Results for crystals of space group P-43m that contain sulfur: band gap, formation energy and volume per atom

Listed below are the band gap, formation energy and volume per atom of 14 crystals of space group P-43m that contain sulfur, as calculated with r2SCAN using the unnamed plane-wave code.

```
crystal  band gap (eV)  formation energy (eV/atom)  volume per atom (Å³)
Y4Sb2S3            0.2                      -1.280                34.033
HgPb3S4            0.2                      -0.360                33.220
Hg4Te3S            0.0                      -0.183                33.001
Hg4TeS3            0.0                      -0.196                28.272
Hg3PbS4            0.8                      -0.260                28.217
Cd4TeS3            1.1                      -0.729                27.646
Mg3ZnS4            3.6                      -1.486                21.888
Zn3CdS4            2.3                      -0.938                20.922
TaCu3S4            2.1                      -0.741                20.718
FeCu3S4            0.0                      -0.387                18.905
Cu3AsS4            0.0                      -0.292                18.200
Zn3BeS4            3.4                      -1.039                18.183
Be3CuS4            0.0                      -0.924                15.191
Be4S3O             3.0                      -1.476                12.243
```

Zn3CdS4 and Be3CuS4 have nearly the same formation energy (-0.938 eV/atom and -0.924 eV/atom), but their band gaps differ clearly (2.3 eV and 0.0 eV). The formation energies and band gaps in the table are broadly anticorrelated: crystals with a higher formation energy mostly show a smaller band gap.

Counter to this tendency, the band gap of Hg3PbS4 (0.8 eV) is larger than that of Be3CuS4 (0.0 eV), even though the formation energy of Hg3PbS4 is higher (-0.260 eV/atom vs -0.924 eV/atom). The mean band gap amounts to 3.1 eV for the 3 crystals that contain zinc and to 0.7 eV for all other crystals in the table.